Band gaps across crystals that contain calcium

For 6 crystals that contain calcium the band gaps were computed with r2SCAN+D4, using the unnamed plane-wave code, and the results are listed below. The average atomic mass is just a consequence of the composition, so it is not an output of the calculations.

```
crystal,mean atomic mass (u),band gap (eV)
CaFeSi2O6 (C2/c),25,0.8
CaC2 (I4/mmm),21,1.6
CaMoO4 (I4_1/a),33,3.8
CaBr2 (Pnnm),67,5.1
CaCl2 (P4_2/mnm),37,5.9
RbCaF3 (cubic perovskite),37,7.5
```

On the whole, the mean atomic mass rises along with the band gap: where the band gap is larger, the mean atomic mass is usually higher too. An example that does not fit is RbCaF3 against CaBr2: 7.5 eV against 5.1 eV in band gap, but 37 u against 67 u in mean atomic mass, so the mean atomic mass of RbCaF3 is lower. Looking at the band gap, the range runs from 0.8 eV for CaFeSi2O6 up to 7.5 eV for RbCaF3.